# Calculated distance to the site's neighbours, change in volume per atom and gap between filled and empty levels of point defects in crystals that contain silicon

Listed below are 6 point defects in crystals that contain silicon with their distance to the site's neighbours, change in volume per atom and gap between filled and empty levels, as obtained from PBE calculations in SIESTA 5.4.2.

<table>
<tr><th>crystal</th><th>crystal structure</th><th>defect</th><th>mean distance to neighbours (Å)</th><th>change in volume (%)</th><th>gap between filled and empty levels (eV)</th></tr>
<tr><td>Sr2Si</td><td>Pnma</td><td>25% P</td><td>3.416</td><td>−1.498</td><td>0.00</td></tr>
<tr><td>Si3N4</td><td>P6_3/m</td><td>O-doped, cell of 28 atoms</td><td>1.835</td><td>1.094</td><td>0.00</td></tr>
<tr><td>Si</td><td>diamond</td><td>Al-doped, cell of 32 atoms</td><td>2.450</td><td>0.792</td><td>0.00</td></tr>
<tr><td>SiO2</td><td>C2</td><td>H-doped, cell of 24 atoms</td><td>1.702</td><td>2.018</td><td>0.81</td></tr>
<tr><td>SiBi12O20</td><td>I23</td><td>N-doped, cell of 33 atoms</td><td>2.331</td><td>1.195</td><td>0.42</td></tr>
<tr><td>PdRuSi2</td><td>Pmn2_1</td><td>25% Zn</td><td>2.597</td><td>1.610</td><td>0.07</td></tr>
</table>

The table shows a tendency for the change in volume per atom to be larger in crystals whose gap between filled and empty levels is larger. An exception is N-doped SiBi12O20: its gap between filled and empty levels is larger than that of PdRuSi2 with 25% Zn (0.42 eV against 0.07 eV), but its change in volume per atom is smaller (1.195 % against 1.610 %).